Computed values for crystals of space group Pmn2_1: Poisson's ratio, mean nearest-neighbour distance and longitudinal speed of sound

This table collects the calculated Poisson's ratio, mean nearest-neighbour distance and longitudinal speed of sound of 7 crystals of space group Pmn2_1. All values come from r2SCAN calculations carried out in the unnamed plane-wave code.

```
crystal	Poisson's ratio	mean nearest-neighbour distance (Å)	longitudinal speed of sound (km/s)
TiVO4	0.25	1.86	5.91
VWC	0.27	2.04	6.65
WMoC	0.28	2.11	6.53
HfTiN	0.26	2.14	6.09
NiPtSi2	0.30	2.35	5.57
Ge7Sn	0.21	2.48	4.83
In2AsP	0.29	2.58	4.50
```

The values of mean nearest-neighbour distance span the interval between TiVO4, with 1.86 Å, and In2AsP, with 2.58 Å. On the whole, a higher longitudinal speed of sound goes with a smaller mean nearest-neighbour distance. The tendency does not hold for WMoC and TiVO4. Here the crystal with the higher longitudinal speed of sound, WMoC (6.53 km/s against 5.91 km/s), has the larger mean nearest-neighbour distance (2.11 Å against 1.86 Å).